The table below lists the band gap and electron affinity of 6 films that contain gallium. I calculated all values with vdW-DF2 in SIESTA 5.4.2. All structures come from an earlier relaxation with r2SCAN.

| crystal | crystal structure | film | band gap (eV) | electron affinity (eV) |
|---|---|---|---|---|
| ScAl2GaO6(10-10) | P-3m1 | 5.4 Å | 2.166 | 4.519 |
| LiGaSe2(110) | I-42d | 10.4 Å | 2.326 | 3.751 |
| GaIn2SbAs2(100) | Imm2 | 6.5 Å | 0.498 | 4.478 |
| GaCuSe2(110) | I-42d | 7.9 Å | 1.206 | 4.101 |
| AlGa2As2P(010) | Imm2 | 5.9 Å | 0.471 | 4.843 |
| Al4GaSb5(100) | Imm2 | 6.5 Å | 0.310 | 4.566 |

Of all the crystals here, AlGa2As2P(010) has the largest electron affinity (4.843 eV), while LiGaSe2(110) has the smallest (3.751 eV). A larger band gap usually goes with a smaller electron affinity here. The tendency does not hold for ScAl2GaO6(10-10) and GaIn2SbAs2(100). The band gap of ScAl2GaO6(10-10) is 2.166 eV and that of GaIn2SbAs2(100) is 0.498 eV, but the electron affinity of ScAl2GaO6(10-10), 4.519 eV, is larger than the 4.478 eV of GaIn2SbAs2(100).